Below are calculated values of electron affinity and mean nearest-neighbour distance for 14 films with (110) faces. All calculations used PBEsol in CP2K.

```
crystal	crystal structure	film	electron affinity (eV)	mean nearest-neighbour distance (Å)
PbS(110)	rock salt	8.5 Å	3.30	2.7556
InP(110)	zinc blende	4.2 Å	3.83	2.4956
CdGeAs2(110)	I-42d	6.3 Å	4.56	2.4878
SrF2(110)	fluorite	12.2 Å	0.75	2.4638
TiSnS4(110)	Imma	7.6 Å	5.73	2.4032
GeS2(110)	I-42d	11.8 Å	4.36	2.1962
NbN(110)	I4_1md	5.1 Å	2.91	2.1211
BAs(110)	–	12 Å, As at the surface	4.85	2.0496
Sr2InPO6(110)	Fm-3m	10.9 Å	5.34	1.9483
NbNO(110)	I4_1md	7.0 Å	4.69	1.8900
LaVO4(110)	I4_1/amd	10.5 Å	4.29	1.8323
YAsO4(110)	I4_1/amd	7.5 Å	4.46	1.8182
ZnMoO4(110)	P2/c	3.6 Å	4.75	1.7981
SrC2(110)	I4/mmm	5.8 Å	2.89	1.7611
```

The mean nearest-neighbour distance ranges from 1.7611 Å for SrC2(110) to 2.7556 Å for PbS(110). For these crystals, the mean nearest-neighbour distance is not a useful indicator of the electron affinity. InP(110) and SrF2(110) have nearly the same mean nearest-neighbour distance (2.4956 Å and 2.4638 Å) but clearly different electron affinities (3.83 eV and 0.75 eV).